Entries: 9 crystals of three elements. Columns: density of states near the Fermi level, density and volume per atom, as calculated with PBEsol in VASP.

```
crystal,structure,DOS within 0.2 eV of the Fermi level (states/eV per atom),density (g/cm³),volume per atom (Å³)
TaAgW3,Cm,0.633,17.2,16.196
YPt3B,R-3m,0.465,14.4,15.748
HfTiSi4,Amm2,0.232,6.3,14.929
Ni3Ag3Mo2,Pm,0.841,10.3,13.929
Co2RuSi6,I4/mmm,0.396,5.4,13.216
Fe2NiPd,P3m1,0.972,9.5,12.117
TaCo4Mo,F-43m,1.709,12.0,11.870
Ta3W3N4,P4mm,0.290,16.6,11.499
V3WN4,P-3m1,0.321,9.3,8.805
```

Knowing the volume per atom of a crystal here says little about its density. Density is the mean atomic mass divided by the volume per atom. With mass in u and volume in Å³, multiplying by 1.6605 gives g/cm³. The volume per atom spans 8.805 Å³ (V3WN4) to 16.196 Å³ (TaAgW3).